**Crystals that contain arsenic: densities**

The values in this table are calculated densities for 7 crystals that contain arsenic, obtained with PBEsol as implemented in VASP. The mean atomic mass is not a calculated result but follows from the formula.

```
crystal        structure  density (g/cm³)  mean atomic mass (u)
SiGe2As4CO2           P1              4.7                 51.70
AlInAsP       I2_12_12_1              4.3                 61.92
Ca3Zn4As4           Immm              5.2                 61.95
RbLaAs              Imm2              5.2                 99.77
Sn3As2             Pn-3m              5.6                101.19
Tl3AsSe3             R3m              7.9                132.14
Au2As        cubic Laves             13.8                156.29
```

Of all entries, Au2As has the highest density (13.8 g/cm³) and AlInAsP the lowest (4.3 g/cm³). Across the table, the mean atomic mass tends to be higher in crystals whose density is higher. The tendency does not hold for SiGe2As4CO2 and AlInAsP. Although the density of SiGe2As4CO2, 4.7 g/cm³, is higher than that of AlInAsP, 4.3 g/cm³, its mean atomic mass of 51.70 u is lower than the 61.92 u of AlInAsP. The volume per atom of AlInAsP is 24.02 Å³, against 18.44 Å³ for SiGe2As4CO2. This explains why AlInAsP is the less dense crystal despite its heavier atoms, since density is mean atomic mass over volume per atom.